### Table of band gap, density, formation energy and volume per atom for crystals that contain gallium

For this report I calculated the band gap, density, formation energy and volume per atom of 10 crystals that contain gallium with PBE+D4, using CP2K 2026.2, and the results are collected in the table.

| crystal | structure | band gap (eV) | density (g/cm³) | formation energy (eV/atom) | volume per atom (Å³) |
|---|---|---|---|---|---|
| Li2AlGaO4 | Pc | 4.0 | 3.45 | -2.432 | 10.49 |
| Al3GaSb2As2 | Amm2 | 0.5 | 4.36 | -0.218 | 25.91 |
| Ga2SiO5 | Pnma | 3.2 | 4.47 | -2.189 | 11.49 |
| Ga3AsP2 | I-4m2 | 1.2 | 4.55 | -0.381 | 21.07 |
| Ga2SeS | P-6m2 | 1.0 | 4.56 | -0.666 | 22.80 |
| AlGa2Sb2P | I-4m2 | 0.5 | 4.71 | -0.141 | 25.88 |
| AlGa2As2N | I-4m2 | 0.0 | 4.91 | -0.210 | 18.60 |
| Al3Ga4As3N4 | Cm | 0.0 | 4.99 | -0.502 | 15.22 |
| GaBAs2 | R3m | 0.3 | 5.27 | 0.055 | 18.16 |
| GaSbTeSe2 | R3m | 0.0 | 6.26 | -0.289 | 25.32 |

- Crystals with a larger band gap mostly have a lower density, though this is a tendency and not a strict rule.
- An example that breaks the pattern is Ga3AsP2 compared with Al3GaSb2As2. Its band gap (1.2 eV) is larger than that of Al3GaSb2As2 (0.5 eV), and still its density (4.55 g/cm³) is higher than the 4.36 g/cm³ of Al3GaSb2As2.
- The comparison of GaBAs2 with AlGa2As2N breaks the tendency too: GaBAs2 has a larger band gap, 0.3 eV rather than 0.0 eV, but a density that is higher, 5.27 g/cm³ rather than 4.91 g/cm³.
- At the top of the range for density is GaSbTeSe2 with 6.26 g/cm³, and at the bottom is Li2AlGaO4 with 3.45 g/cm³.